Calculated Fermi velocity and density of states near the Fermi level for crystals of space group P4/mmm

The following Fermi velocity and density of states near the Fermi level values were obtained from FLEUR calculations with PBE. The set comprised 17 crystals of space group P4/mmm. Structural relaxation had been done separately, with PBEsol. No calculation was needed for the mean atomic mass, which followed from the formula.

\begin{tabular}{lrrr}
\hline
crystal & mean atomic mass (u) & mean Fermi velocity (×10⁵ m/s) & DOS within 0.2 eV of the Fermi level (states/eV per atom) \\
\hline
PdPt & 150.75 & 3.44 & 1.772 \\
Al2CuAg & 56.34 & 8.82 & 0.370 \\
TaVFe2 & 85.90 & 2.71 & 0.977 \\
LaMnAu2 & 146.95 & 4.42 & 0.648 \\
ZnNiPd2 & 84.23 & 2.80 & 0.782 \\
RuMoN2 & 56.26 & 3.27 & 0.870 \\
Fe2CoRh & 68.38 & 2.97 & 0.803 \\
Cu3Ru & 72.93 & 4.24 & 0.799 \\
TaW2Mo & 161.15 & 7.87 & 0.378 \\
NiWSi2 & 74.68 & 4.83 & 0.456 \\
TaNbRu2 & 119.00 & 3.97 & 0.871 \\
CdHgS2 & 94.28 & 5.20 & 0.253 \\
NbAlC2 & 35.98 & 4.78 & 0.232 \\
Mn2FeNi & 56.10 & 2.40 & 0.945 \\
HfTiSi2 & 70.63 & 3.28 & 0.273 \\
Al2CuPt & 78.15 & 10.20 & 0.249 \\
Al2CoW & 74.18 & 4.22 & 0.524 \\
\hline
\end{tabular}

The upper end of the density of states near the Fermi level range was 1.772 states/eV per atom, for PdPt. The lower end was 0.232 states/eV per atom, for NbAlC2. In most cases, the crystals with the higher density of states near the Fermi level showed the lower Fermi velocity. Against the tendency, LaMnAu2 shows a higher density of states near the Fermi level than HfTiSi2 (0.648 states/eV per atom vs. 0.273 states/eV per atom), while its Fermi velocity is higher (4.42 ×10⁵ m/s vs. 3.28 ×10⁵ m/s). Comparing PdPt with ZnNiPd2 gave one more exception. For PdPt, the density of states near the Fermi level was higher (1.772 states/eV per atom as opposed to 0.782 states/eV per atom), whereas the Fermi velocity was higher (3.44 ×10⁵ m/s as opposed to 2.80 ×10⁵ m/s).